The table below lists the ionisation energy, electron affinity and band gap of 9 sheets that contain antimony. I calculated all values with HSE06@PBE in GPAW 26.7.0. The structures used here had already been relaxed with PBE.

| crystal | ionisation energy (eV) | electron affinity (eV) | band gap (eV) |
|---|---|---|---|
| GaSb3Te4Se2 | 5.1 | 4.20 | 0.91 |
| GaGeSbSe4 | 5.3 | 4.68 | 0.60 |
| AlSb | 5.3 | 4.06 | 1.28 |
| BiSb3Se6 | 5.9 | 4.82 | 1.05 |
| YGeSbSe4 | 6.1 | 4.39 | 1.68 |
| Bi2Sb2Se3S3 | 6.1 | 5.03 | 1.06 |
| BiSbSeS2 | 6.1 | 5.00 | 1.12 |
| GeBiSbS4 | 6.3 | 4.72 | 1.54 |
| Bi5SbS9 | 6.6 | 5.10 | 1.47 |

The ionisation energy is highest for Bi5SbS9, with 6.6 eV, and lowest for GaSb3Te4Se2, with 5.1 eV. In most cases, the crystal with the larger electron affinity also has the higher ionisation energy. The tendency does not hold for BiSb3Se6 and YGeSbSe4: although the electron affinity of BiSb3Se6 (4.82 eV) is larger than that of YGeSbSe4 (4.39 eV), the ionisation energy of BiSb3Se6 (5.9 eV) is lower than that of YGeSbSe4 (6.1 eV). The same happens for Bi2Sb2Se3S3 and GeBiSbS4. Of the two, Bi2Sb2Se3S3 has the larger electron affinity (5.03 eV, compared with 4.72 eV for GeBiSbS4), and still its ionisation energy, 6.1 eV, is lower than the 6.3 eV I get for GeBiSbS4. Of the crystals in the table, 5 contain bismuth. Their mean ionisation energy is 6.2 eV, against 5.4 eV for the remaining ones.